The table below contains 9 crystals that contain nitrogen, together with their density and mean nearest-neighbour distance as calculated in the chgnet package with CHGNet 0.3.0. The mean atomic mass is given by the formula of each crystal and does not come from the calculations.

| crystal | mean atomic mass (u) | density (g/cm³) | mean nearest-neighbour distance (Å) |
|---|---|---|---|
| AlBN2 (P3m1) | 16.45 | 3.33 | 1.639 |
| Si2Ge3SnN8 (Pm) | 36.06 | 4.68 | 1.819 |
| ZnGeN2 (P3m1) | 41.51 | 5.74 | 1.890 |
| ScAlN2 (P4/nmm) | 24.99 | 4.09 | 2.001 |
| LiZnN (half-Heusler) | 28.78 | 4.80 | 2.133 |
| GaN (rock salt) | 41.87 | 7.11 | 2.139 |
| W4MoN5 (Amm2) | 90.13 | 14.42 | 2.195 |
| ZrN (NiAs type) | 52.62 | 7.14 | 2.305 |
| Y3GaN4 (Cmmm) | 49.06 | 5.93 | 2.330 |

The mean nearest-neighbour distance broadly follows the density: where the density is higher, the mean nearest-neighbour distance is mostly larger too. An exception is found in W4MoN5 and Y3GaN4: although the density of W4MoN5 is higher (14.42 g/cm³ against 5.93 g/cm³), its mean nearest-neighbour distance is smaller than that of Y3GaN4 (2.195 Å against 2.330 Å). The largest mean nearest-neighbour distance in the table belongs to Y3GaN4, at 2.330 Å, and the smallest to AlBN2, at 1.639 Å.